**Results for films that contain antimony: electron affinity and surface energy**

I ran HSE06 calculations in the unnamed plane-wave code for 8 films that contain antimony, and the table gives the resulting electron affinity and surface energy.

| crystal | crystal structure | film | electron affinity (eV) | surface energy (J/m²) |
|---|---|---|---|---|
| Al2Ga3SbP4(11-20) | R3m | 5.9 Å | 4.77 | 0.79 |
| AuSbTe(110) | C2/c | 12.6 Å | 4.28 | 0.17 |
| AgSbS(100) | Pnma | 6.2 Å | 4.19 | 0.20 |
| GaCdSbSe(11-20) | R3m | 6.5 Å | 4.00 | 0.42 |
| Mg2SbN3(110) | Cmc2_1 | 15.4 Å | 3.72 | 1.76 |
| GaAlSb2(110) | I-42d | 4.3 Å | 3.60 | 0.47 |
| Sr2MgSb2(100) | Cmc2_1 | 9.5 Å | 2.87 | 0.76 |
| RbGaSbH(11-20) | P3m1 | 6.5 Å | 2.43 | 0.36 |

Plotting the electron affinity against the surface energy for these crystals gave no clear pattern. The surface energy ranged from 0.17 J/m² for AuSbTe(110) up to 1.76 J/m² for Mg2SbN3(110).